The following table gathers calculated density of states near the Fermi level, density and mean nearest-neighbour distance for 7 crystals that contain platinum. The calculations were performed in the unnamed code at the HSE12s level. It should be borne in mind that the mean atomic mass follows from the formula rather than from the calculations.

```json
[
  {"crystal": "LaGa3Pt", "structure": "I4mm", "DOS within 0.2 eV of the Fermi level (states/eV per atom)": 0.4, "density (g/cm³)": 8.952, "mean nearest-neighbour distance (Å)": 2.6321, "mean atomic mass (u)": 109},
  {"crystal": "SrPtAs", "structure": "P6_3/mmc", "DOS within 0.2 eV of the Fermi level (states/eV per atom)": 0.6, "density (g/cm³)": 8.393, "mean nearest-neighbour distance (Å)": 2.7473, "mean atomic mass (u)": 119},
  {"crystal": "MgGa3Pt", "structure": "I4mm", "DOS within 0.2 eV of the Fermi level (states/eV per atom)": 0.3, "density (g/cm³)": 7.972, "mean nearest-neighbour distance (Å)": 2.5924, "mean atomic mass (u)": 86},
  {"crystal": "SrGa3Pt", "structure": "I4mm", "DOS within 0.2 eV of the Fermi level (states/eV per atom)": 0.3, "density (g/cm³)": 7.907, "mean nearest-neighbour distance (Å)": 2.6707, "mean atomic mass (u)": 98},
  {"crystal": "Pt7Sn", "structure": "Fm-3m", "DOS within 0.2 eV of the Fermi level (states/eV per atom)": 0.9, "density (g/cm³)": 19.782, "mean nearest-neighbour distance (Å)": 2.8031, "mean atomic mass (u)": 186},
  {"crystal": "Al2NiPt", "structure": "Heusler", "DOS within 0.2 eV of the Fermi level (states/eV per atom)": 0.3, "density (g/cm³)": 9.767, "mean nearest-neighbour distance (Å)": 2.5709, "mean atomic mass (u)": 77},
  {"crystal": "BaGa3Pt", "structure": "I4mm", "DOS within 0.2 eV of the Fermi level (states/eV per atom)": 0.4, "density (g/cm³)": 8.159, "mean nearest-neighbour distance (Å)": 2.7287, "mean atomic mass (u)": 108}
]
```

No crystal in the table exceeds Pt7Sn in mean nearest-neighbour distance (2.8031 Å), and none falls below Al2NiPt (2.5709 Å). In most cases, the crystal with the higher mean atomic mass of a given pair is also the one with the larger mean nearest-neighbour distance. Compare LaGa3Pt with SrGa3Pt: the mean atomic mass is higher for LaGa3Pt (109 u, against 98 u), whereas the mean nearest-neighbour distance is smaller (2.6321 Å, against 2.6707 Å).